This table collects mean nearest-neighbour distance, work function and density of states near the Fermi level for 6 films that contain platinum, each calculated with BLYP in SIESTA.

```json
[
  {"crystal": "CoNiPt(0001)", "crystal structure": "–", "film": "12 Å, Pt at the surface", "mean nearest-neighbour distance (Å)": 2.452, "work function (eV)": 5.08, "DOS within 0.2 eV of the Fermi level (states/eV per atom)": 1.2},
  {"crystal": "Co2Pt5Mo3(100)", "crystal structure": "–", "film": "11 Å, Co at the surface", "mean nearest-neighbour distance (Å)": 2.672, "work function (eV)": 4.28, "DOS within 0.2 eV of the Fermi level (states/eV per atom)": 1.2},
  {"crystal": "Ti2Pt5Mo3(100)", "crystal structure": "–", "film": "11 Å, Ti at the surface", "mean nearest-neighbour distance (Å)": 2.736, "work function (eV)": 3.83, "DOS within 0.2 eV of the Fermi level (states/eV per atom)": 1.1},
  {"crystal": "PtMo(100)", "crystal structure": "–", "film": "11 Å, Mo at the surface", "mean nearest-neighbour distance (Å)": 2.721, "work function (eV)": 4.47, "DOS within 0.2 eV of the Fermi level (states/eV per atom)": 1.0},
  {"crystal": "Pt5Re2Mo3(100)", "crystal structure": "–", "film": "11 Å, Re at the surface", "mean nearest-neighbour distance (Å)": 2.692, "work function (eV)": 4.73, "DOS within 0.2 eV of the Fermi level (states/eV per atom)": 0.9},
  {"crystal": "Ca2ZnPt(010)", "crystal structure": "Amm2", "film": "8.5 Å", "mean nearest-neighbour distance (Å)": 2.780, "work function (eV)": 1.65, "DOS within 0.2 eV of the Fermi level (states/eV per atom)": 0.5}
]
```

On the whole, work function runs against mean nearest-neighbour distance: where the mean nearest-neighbour distance is larger, the work function tends to be smaller. Compare PtMo(100) with Co2Pt5Mo3(100). PtMo(100) has the larger mean nearest-neighbour distance, 2.721 Å against 2.672 Å, and still its work function of 4.47 eV is larger than the 4.28 eV of Co2Pt5Mo3(100).